Table of surface energy, mean nearest-neighbour distance and ionisation energy for films that contain bismuth

For 13 films that contain bismuth, surface energy, mean nearest-neighbour distance and ionisation energy were calculated with r2SCAN in the unnamed plane-wave code and are given in the table.

```
crystal          crystal structure    film  surface energy (J/m²)  mean nearest-neighbour distance (Å)  ionisation energy (eV)
GaBiTeO6(11-20)               P312   7.8 Å                  1.188                                 1.92                     7.3
SrBiIO2(100)                  Cmcm  11.7 Å                  0.869                                 2.45                     6.2
AlBiO3(11-20)                  R-3   7.6 Å                  0.859                                 1.91                     6.1
Na3BiO4(100)                 I-42m  13.1 Å                  0.794                                 2.09                     6.1
GaBiO3(001)                   Pcca   5.0 Å                  0.990                                 2.03                     5.3
AlGaBi2(11-20)                P3m1   4.5 Å                  0.348                                 2.71                     4.9
AlInBiAs(11-20)                R3m   6.7 Å                  0.527                                 2.57                     4.9
TlBiTe2(10-10)                R-3m   7.9 Å                  0.317                                 3.01                     4.6
GaBi(110)              zinc blende  11.2 Å                  0.410                                 2.74                     4.2
LaBiTeO2(100)                 I4mm   8.1 Å                  0.753                                 2.38                     4.0
YNiBi(110)            half-Heusler   9.0 Å                  1.207                                 2.66                     3.5
Na3Bi(110)                   Fm-3m  13.4 Å                  0.410                                 3.18                     3.5
LaNiBi(110)           half-Heusler   9.4 Å                  0.932                                 2.63                     3.4
```

Of the crystals listed, GaBiTeO6(11-20) had the highest ionisation energy, 7.3 eV, and LaNiBi(110) the lowest ionisation energy, 3.4 eV. In most pairs of crystals, the one with the higher ionisation energy had the smaller mean nearest-neighbour distance. Against this tendency, TlBiTe2(10-10) had a higher ionisation energy than LaNiBi(110) (4.6 eV and 3.4 eV) but a larger mean nearest-neighbour distance (3.01 Å and 2.63 Å). With an ionisation energy of 6.2 eV, SrBiIO2(100) was close to AlBiO3(11-20) at 6.1 eV. In mean nearest-neighbour distance, however, the two stood apart, at 2.45 Å and 1.91 Å.